Computed volume per atom and density for crystals of space group I4/mmm that contain tellurium

For 19 crystals of space group I4/mmm that contain tellurium, the volume per atom and density were calculated with PET-OMAD-S using UPET 0.3.1. The results are tabulated below. Unlike the other columns, the mean atomic mass came from the formula rather than from the calculations.

<table>
<tr><th>crystal</th><th>volume per atom (Å³)</th><th>density (g/cm³)</th><th>mean atomic mass (u)</th></tr>
<tr><td>Sc2TeO2</td><td>15.57</td><td>5.321</td><td>50</td></tr>
<tr><td>Bi2TeO2</td><td>19.84</td><td>9.669</td><td>116</td></tr>
<tr><td>Zn3Te2Se</td><td>21.40</td><td>6.857</td><td>88</td></tr>
<tr><td>Ga5Te3S2</td><td>22.03</td><td>5.997</td><td>80</td></tr>
<tr><td>AgTeSe2</td><td>22.72</td><td>7.188</td><td>98</td></tr>
<tr><td>Ge3Te2S</td><td>23.59</td><td>5.926</td><td>84</td></tr>
<tr><td>Cd3Te2Se</td><td>25.59</td><td>7.260</td><td>112</td></tr>
<tr><td>Cd5Te4Se</td><td>26.13</td><td>7.318</td><td>115</td></tr>
<tr><td>Hg5Te4Se</td><td>26.30</td><td>10.053</td><td>159</td></tr>
<tr><td>Sn4Pb4TeSe3S4</td><td>26.74</td><td>6.973</td><td>112</td></tr>
<tr><td>La3TeS2</td><td>27.40</td><td>6.145</td><td>101</td></tr>
<tr><td>Sn4Pb4Te3SeS4</td><td>28.09</td><td>6.996</td><td>118</td></tr>
<tr><td>Sn3Te2Se</td><td>29.47</td><td>6.483</td><td>115</td></tr>
<tr><td>Sn5Te4Se</td><td>30.07</td><td>6.532</td><td>118</td></tr>
<tr><td>Pb3Te2Se</td><td>31.86</td><td>8.303</td><td>159</td></tr>
<tr><td>Zr2Pb3Te7</td><td>32.49</td><td>7.229</td><td>141</td></tr>
<tr><td>Pb5Te4Se</td><td>32.50</td><td>8.305</td><td>163</td></tr>
<tr><td>SnPb4Te5</td><td>32.98</td><td>7.984</td><td>159</td></tr>
<tr><td>Ba2SnTe4</td><td>38.87</td><td>5.516</td><td>129</td></tr>
</table>

The density mostly rose with the mean atomic mass across the table. Ba2SnTe4 and AgTeSe2 went against this tendency. Ba2SnTe4 had the higher mean atomic mass (129 u against 98 u), yet its density (5.516 g/cm³) was lower than that of AgTeSe2 (7.188 g/cm³). Ba2SnTe4 came out less dense than AgTeSe2 while having heavier atoms. Each atom occupied 38.87 Å³ in Ba2SnTe4 against 22.72 Å³ in AgTeSe2, and with density given by mean atomic mass over volume per atom, that accounted for the result. Bi2TeO2 and Sn3Te2Se had nearly the same mean atomic mass (116 u and 115 u) but clearly different densities (9.669 g/cm³ and 6.483 g/cm³). Across the table, the density ranged from 5.321 g/cm³ for Sc2TeO2 to 10.053 g/cm³ for Hg5Te4Se.